The Debye temperature, elastic constant C33 and lattice parameter a given below for 13 crystals of space group P4/mmm that contain nitrogen were obtained from SevenNet-l3i5 calculations performed with SevenNet. The mean atomic mass listed in the table is not a calculated quantity but follows directly from the chemical formula.

```
crystal  elastic Debye temperature (K)  mean atomic mass (u)  C33 (GPa)  a (Å)
TaNbN2                             253                  75.5      541.3   3.14
HfWCN                              373                  97.1      693.3   3.25
TaPbNO2                            431                  86.8      398.6   4.05
HfMoCN                             464                  75.1      582.6   3.21
NbMoCN                             464                  53.7      638.5   3.14
TiRuCN                             471                  43.7      560.7   3.08
ZrHfN2                             497                  74.4      489.1   3.23
BaTaNO2                            498                  72.9      379.2   4.14
ZrHfCN                             553                  73.9      504.5   3.27
CaTaNO2                            563                  53.4      422.1   4.00
TiCrN2                             620                  32.0      380.5   2.96
Mg3BN3                             643                  18.0      282.2   3.12
ScAlN2                             891                  25.0      342.6   3.07
```

The elastic constant C33 and the Debye temperature are inversely correlated in this set: a higher elastic constant C33 is mostly accompanied by a lower Debye temperature. NbMoCN and TaNbN2 depart from this trend: NbMoCN has the higher elastic constant C33 (638.5 GPa against 541.3 GPa), yet its Debye temperature is higher (464 K against 253 K).